# Crystals of four elements compared by Young's modulus, formation energy and Poisson's ratio

The table below lists 13 crystals of four elements with their Young's modulus, formation energy and Poisson's ratio, all calculated with MACE-MPA-0 in MACE 0.3.16.

| crystal | structure | Young's modulus (GPa) | formation energy (eV/atom) | Poisson's ratio |
|---|---|---|---|---|
| Si3Ge5Sn2C10 | C2 | 257 | 0.2913 | 0.255 |
| CdAu2Pt2Ge | P-6m2 | 31 | −0.1173 | 0.462 |
| V2Mo2Si5Ge3 | Amm2 | 331 | −0.3373 | 0.213 |
| LiAgBi2O6 | R32 | 89 | −1.0200 | 0.341 |
| Sn4SeSO6 | R3m | 91 | −1.2749 | 0.285 |
| ZnCuGe2O6 | R3 | 197 | −1.4115 | 0.320 |
| ZnCdSnO4 | Pmma | 123 | −1.5601 | 0.341 |
| Si2SnPbO8 | Pm | 252 | −1.9172 | 0.280 |
| Li2NbBiO6 | R-3 | 172 | −1.9702 | 0.259 |
| BaTa2PbO6 | P4/mmm | 177 | −2.6151 | 0.327 |
| MgZnSi2O6 | C2/c | 149 | −2.6926 | 0.232 |
| LuNbSi2O8 | I-4m2 | 231 | −3.0554 | 0.306 |
| LuYAl2O6 | P-3m1 | 218 | −3.4282 | 0.288 |

For the formation energy, the range runs from −3.4282 eV/atom for LuYAl2O6 up to 0.2913 eV/atom for Si3Ge5Sn2C10. The formation energy does not follow the Young's modulus in any obvious way here.